Table of mean nearest-neighbour distance and minimum direct gap for crystals that contain oxygen

The following table holds calculated values. It gives the mean nearest-neighbour distance and minimum direct gap for 15 crystals that contain oxygen. The calculations used r2SCAN+rVV10 in VASP. The mean atomic mass is not a result of the calculations. It follows from the formula of each crystal.

```
crystal	structure	mean nearest-neighbour distance (Å)	minimum direct gap (eV)	mean atomic mass (u)
FeO4	C2/c	1.5929	0.822	24
AgIO4	I-42m	1.8891	0.917	50
MgGeO2	P4/nmm	2.0324	1.049	32
TiWO5	I4mm	1.8472	1.088	45
WO3	P6/mmm	1.9036	1.738	58
BaSnO3	cubic perovskite	2.2356	1.996	61
PtO2	CdI2 type	2.0353	2.229	76
AlBiO3	cubic perovskite	2.0260	2.392	57
PbTiO3	P4mm	2.0110	2.420	61
Bi2O3	Fd-3m	2.1295	2.837	93
TiO2	P4_2/nmc	1.8944	2.854	27
OsO4	C2/c	1.7109	3.469	51
Mg2SiSnO6	R3	1.8740	4.467	29
HfO2	CdI2 type	2.0875	5.482	70
Si2GeO6	C2	1.6310	5.628	25
```

BaSnO3 has the largest mean nearest-neighbour distance in the table, at 2.2356 Å. FeO4 has the smallest, at 1.5929 Å. Crystals with a larger mean nearest-neighbour distance mostly have a higher mean atomic mass as well. TiO2 and OsO4 go against this tendency. The mean nearest-neighbour distance of TiO2 is larger, at 1.8944 Å against 1.7109 Å. Yet its mean atomic mass is lower, at 27 u against 51 u. MgGeO2 has a mean nearest-neighbour distance of 2.0324 Å, close to the 2.0353 Å of PtO2. Its mean atomic mass of 32 u is clearly apart from the 76 u of PtO2.